Lattice parameter a, maximum zone-centre phonon frequency without LO shift and density of states near the Fermi level for a set of crystals with the antifluorite structure

All lattice parameter a, maximum zone-centre phonon frequency without LO shift and density of states near the Fermi level values in the following table come from vdW-DF-C09 calculations in SIESTA 5.4.2. The table covers 6 crystals with the antifluorite structure.

| crystal | a (Å) | max. phonon at Γ, no LO shift (cm⁻¹) | DOS within 0.2 eV of the Fermi level (states/eV per atom) |
|---|---|---|---|
| Mg2Sn | 6.76 | 249.51 | 0.068 |
| Li2Sn | 6.55 | 305.20 | 0.647 |
| Cd2Si | 6.40 | 212.66 | 0.232 |
| Hf2Ni | 6.13 | 190.20 | 1.539 |
| Ti2Ni | 5.77 | 261.17 | 1.730 |
| Fe2Ni | 5.40 | 233.73 | 1.122 |

The highest density of states near the Fermi level in the table belongs to Ti2Ni (1.730 states/eV per atom), the lowest to Mg2Sn (0.068 states/eV per atom). As a rule, where the density of states near the Fermi level is higher, the lattice parameter a is smaller. Among the exceptions I count Li2Sn and Cd2Si. Here the crystal with the higher density of states near the Fermi level, Li2Sn (0.647 states/eV per atom against 0.232 states/eV per atom), has the larger lattice parameter a (6.55 Å against 6.40 Å). Averaged over the 3 crystals that contain nickel, the density of states near the Fermi level is 1.464 states/eV per atom, against 0.316 states/eV per atom for the rest.